## Crystals that contain indium: density and mean nearest-neighbour distance

Listed below are 8 crystals that contain indium together with their density and mean nearest-neighbour distance, as calculated in UPET at the PET-OMat-S level. We include the mean atomic mass for comparison, but it is derived from the formula rather than from the calculations.

| crystal | density (g/cm³) | mean atomic mass (u) | mean nearest-neighbour distance (Å) |
|---|---|---|---|
| AlIn3B2N6 (P31m) | 5.76 | 39.76 | 1.7700 |
| In2Ge2O7 (Fd-3m) | 6.70 | 44.26 | 1.9760 |
| ScGa3In2N6 (Cm) | 5.77 | 47.32 | 2.0263 |
| CuInS2 (P3m1) | 4.62 | 60.62 | 2.3718 |
| AlGaIn2As4 (I-4) | 4.91 | 78.25 | 2.5363 |
| In2NiCu2Ag (P-6m2) | 8.91 | 87.22 | 2.6124 |
| In2CoCu (P-6m2) | 8.50 | 88.03 | 2.7057 |
| InSb (Pmmn) | 6.93 | 118.29 | 3.0709 |

Here the mean atomic mass follows the mean nearest-neighbour distance exactly: ranked by either property, the crystals stand in the same order. Of the crystals listed, InSb has the largest mean nearest-neighbour distance (3.0709 Å) and AlIn3B2N6 the smallest (1.7700 Å).